Computed change in volume per atom and distance to the site's neighbours of selected point defects in crystals that contain nitrogen

Here we collect calculated change in volume per atom and distance to the site's neighbours for 10 point defects in crystals that contain nitrogen. The calculations used MACE-MPA-0+D3(BJ) and were run in MACE 0.3.16.

\begin{tabular}{lrrrr}
\hline
crystal & crystal structure & defect & change in volume (\%) & mean distance to neighbours (Å) \\
\hline
Sc5AlN6 & P2/m & S-doped, cell of 24 atoms & 4.150 & 2.379 \\
Y2ScInN4 & I-4m2 & C-doped, cell of 32 atoms & 0.443 & 2.378 \\
TiBrN & Pmmn & 12.5\% S & -1.252 & 2.325 \\
In3P2N & Pm & O-doped, cell of 24 atoms & 1.081 & 2.321 \\
GaInN2 & R3m & Pb-doped, cell of 28 atoms & 4.048 & 2.295 \\
Sc3InN4 & C2/m & 16.7\% Zr & 0.780 & 2.243 \\
Al2Ga2PN3 & Pm & O-doped, cell of 32 atoms & 0.998 & 2.163 \\
Si3N4 & I-43d & In-doped, cell of 28 atoms & 4.452 & 2.080 \\
AlN & wurtzite & 2.78\% C & 0.310 & 1.897 \\
Si2SnN4 & Cc & O-doped, cell of 28 atoms & 0.368 & 1.801 \\
\hline
\end{tabular}

The change in volume per atom ranges from -1.252 % for TiBrN with 12.5% S to 4.452 % for In-doped Si3N4. Sorting the table by change in volume per atom does not bring the distance to the site's neighbours into any recognizable order.